Mean nearest-neighbour distance and layer spacing of sheets that contain indium

Below are the mean nearest-neighbour distance and layer spacing of 10 sheets that contain indium. All values come from PBE+D3(BJ) calculations run in VASP 6.6.1.

```
crystal                        form  mean nearest-neighbour distance (Å)  layer spacing (Å)
InAsS4                     2 layers                               2.4496               5.54
InAuSe2     turned 180°, Au over Au                               2.5795               7.17
InS             parallel, S over In                               2.5340               8.06
In2SeS      turned 180°, Se over In                               2.5983               8.25
Ga5InTe6                   2 layers                               2.5918               8.38
In2TeSe                    3 layers                               2.7551               8.48
InBiSb4Te9                 2 layers                               3.0043              10.01
InBiSb2Te6                 2 layers                               2.9970              10.01
InSbTeSe2   turned 180°, Te over Se                               2.8496              10.36
InSbTe2Se      parallel, Te over Te                               2.9295              10.60
```

Where the layer spacing is larger, the mean nearest-neighbour distance is mostly larger too. InSbTe2Se departs from this pattern relative to InBiSb4Te9. Its layer spacing is larger, 10.60 Å against 10.01 Å, while its mean nearest-neighbour distance is smaller, 2.9295 Å against 3.0043 Å.